The following table gives calculated values for the minimum direct gaps of 14 crystals that contain selenium. The calculations were carried out in SIESTA with LDA. The geometry of each crystal was fixed in advance by a relaxation with PBEsol. We should point out that the mean atomic mass is simply obtained from the formula and was not calculated.

| crystal | minimum direct gap (eV) | mean atomic mass (u) |
|---|---|---|
| CdPb2Se3 (P-3m1) | 0.492 | 127.29 |
| YSbSe3 (Cc) | 0.617 | 89.52 |
| InTlSe2 (I4/mcm) | 0.413 | 119.29 |
| Zn3SeS2 (R3m) | 1.715 | 56.54 |
| Pb2SeS (P4/mmm) | 0.166 | 131.36 |
| Cs2TiCu2Se4 (P4_2/mcm) | 1.677 | 84.07 |
| Pb5SeS4 (R-3m) | 0.241 | 124.32 |
| ZnCdSe2 (Cm) | 0.807 | 83.93 |
| MgSe (wurtzite) | 2.543 | 51.64 |
| Mg2SeS (R-3m) | 2.571 | 39.91 |
| CaPb3Se2S2 (P4/mmm) | 0.206 | 110.47 |
| ZrSe2 (P4_2/nmc) | 0.469 | 83.06 |
| Cd3Te2Se (Imm2) | 0.489 | 111.90 |
| GeSe (R3m) | 0.352 | 75.80 |

Among these crystals, the minimum direct gap is largest for Mg2SeS and smallest for Pb2SeS, with values of 2.571 eV and 0.166 eV respectively. In most cases, a crystal whose minimum direct gap is larger has a mean atomic mass that is lower. Not every crystal fits this picture. For CdPb2Se3 the minimum direct gap is 0.492 eV, which is larger than the 0.206 eV of CaPb3Se2S2, but for CaPb3Se2S2 the mean atomic mass is 110.47 u, and that of CdPb2Se3, 127.29 u, is higher. If we separate the 4 crystals that contain lead from the rest, we find an average minimum direct gap of 0.276 eV for this group and 1.165 eV for the remaining crystals.